## Computed layer spacing and mean nearest-neighbour distance across sheets that contain cadmium

Set: 6 sheets that contain cadmium. Quantities: layer spacing and mean nearest-neighbour distance. Source: MACE-MPA-0+D3(BJ) calculations in MACE 0.3.16.

```
crystal                         form  layer spacing (Å)  mean nearest-neighbour distance (Å)
HfCdCl6                     2 layers             5.9509                               2.4876
MgCdCl4                     3 layers             5.7460                               2.5417
CdCl2                       3 layers             5.7942                               2.6628
CdGeI4                      2 layers             6.8550                               2.9968
CdI2     parallel, I over a deeper I             6.6691                               3.0065
CdPbI4                      2 layers             6.7951                               3.0666
```

Of all entries, CdGeI4 shows the largest layer spacing, 6.8550 Å. At the other end is MgCdCl4, with 5.7460 Å. A larger mean nearest-neighbour distance usually goes with a larger layer spacing in this table.

Compare MgCdCl4 and HfCdCl6. MgCdCl4 has the larger mean nearest-neighbour distance, 2.5417 Å against 2.4876 Å. Its layer spacing, 5.7460 Å, is still smaller than the 5.9509 Å of HfCdCl6. Among the 3 crystals that contain chlorine, the mean layer spacing is 5.8304 Å. Among the others it is 6.7731 Å.